We look at 9 crystals of space group F-43m that contain silicon in this table. The elastic constant C11 and elastic constant C44 were calculated with SevenNet-0, using SevenNet. The column for mean atomic mass needs no calculation. The formula gives it directly. These results say nothing about whether each crystal can be made. Some of them exist only on paper.

| crystal | C11 (GPa) | mean atomic mass (u) | C44 (GPa) |
|---|---|---|---|
| Mg4SiSnO8 | 215.63 | 26.57 | 86.0 |
| BeFeNiSi | 225.40 | 37.91 | 65.9 |
| ZrSiO4 | 125.35 | 30.55 | 24.6 |
| SiPbO4 | 65.43 | 49.88 | 18.1 |
| TiSiO4 | 139.09 | 23.32 | 32.4 |
| BeFeCoSi | 262.34 | 37.97 | 78.0 |
| Cd4SiSnO8 | 168.15 | 51.74 | 35.6 |
| SnSiO4 | 118.50 | 35.13 | 36.6 |
| SiCO4 | 247.46 | 17.35 | 95.9 |

Crystals with a higher elastic constant C44 tend to have a higher elastic constant C11 as well. The tendency does not always hold. For SnSiO4 the elastic constant C44 is 36.6 GPa, for TiSiO4 it is 32.4 GPa. The elastic constant C11 of SnSiO4 is 118.50 GPa, which is lower than the 139.09 GPa of TiSiO4.